Crystals of three elements compared by mean nearest-neighbour distance, maximum zone-centre phonon frequency without LO shift and Poisson's ratio

This brief covers 8 crystals of three elements. For each, it gives mean nearest-neighbour distance, maximum zone-centre phonon frequency without LO shift and Poisson's ratio. The values come from PBE calculations run in the unnamed plane-wave code.

```
crystal,mean nearest-neighbour distance (Å),"max. phonon at Γ, no LO shift (cm⁻¹)",Poisson's ratio
GdLuIn2 (Heusler),3.2516,113.8,0.33
Cu3Se2S (Cmcm),2.3269,289.2,0.36
Y6AlN7 (C2/m),2.3327,564.9,0.23
Co3IrSi4 (R3),2.3448,417.7,0.31
TaNb3N4 (Pmm2),2.2253,574.7,0.20
Hg2SnF6 (P-31m),2.3656,296.5,0.39
Mg2SnO4 (spinel),2.0245,678.4,0.29
CdPbTe2 (R-3m),3.1292,106.4,0.32
```

Sorting by maximum zone-centre phonon frequency without LO shift roughly reverses the order by Poisson's ratio. The crystals with a higher maximum zone-centre phonon frequency without LO shift mostly show a lower Poisson's ratio. Hg2SnF6 goes against this trend. Its maximum zone-centre phonon frequency without LO shift is higher than that of CdPbTe2, 296.5 cm⁻¹ against 106.4 cm⁻¹. Yet its Poisson's ratio is higher, 0.39 against 0.32. At the top of the Poisson's ratio range is Hg2SnF6, with 0.39. At the bottom is TaNb3N4, with 0.20.